# Crystals of the CsCl type: lattice parameter a and density

For 9 crystals of the CsCl type, we compute the lattice parameter a and density with r2SCAN+D3(BJ), using VASP 6.6.1, and collect the results in the table below. We obtain the mean atomic mass from the formula, not from the calculations.

| crystal | a (Å) | density (g/cm³) | mean atomic mass (u) |
|---|---|---|---|
| ZnAu | 3.1273 | 14.25 | 131.2 |
| InSe | 3.5702 | 7.07 | 96.9 |
| PdGe | 3.1258 | 9.73 | 89.5 |
| BaNa | 4.7247 | 2.52 | 80.2 |
| MnAs | 3.1950 | 6.61 | 64.9 |
| CuO | 2.5873 | 7.63 | 39.8 |
| NaCr | 3.6379 | 2.59 | 37.5 |
| CoO | 2.6039 | 7.05 | 37.5 |
| TiAl | 3.1557 | 3.96 | 37.4 |

The density and the lattice parameter a mostly move in opposite directions: a higher density usually comes with a smaller lattice parameter a. The trend breaks for ZnAu and CuO. Although the density of ZnAu is higher (14.25 g/cm³, compared with 7.63 g/cm³ for CuO), the lattice parameter a of ZnAu is larger (3.1273 Å, compared with 2.5873 Å).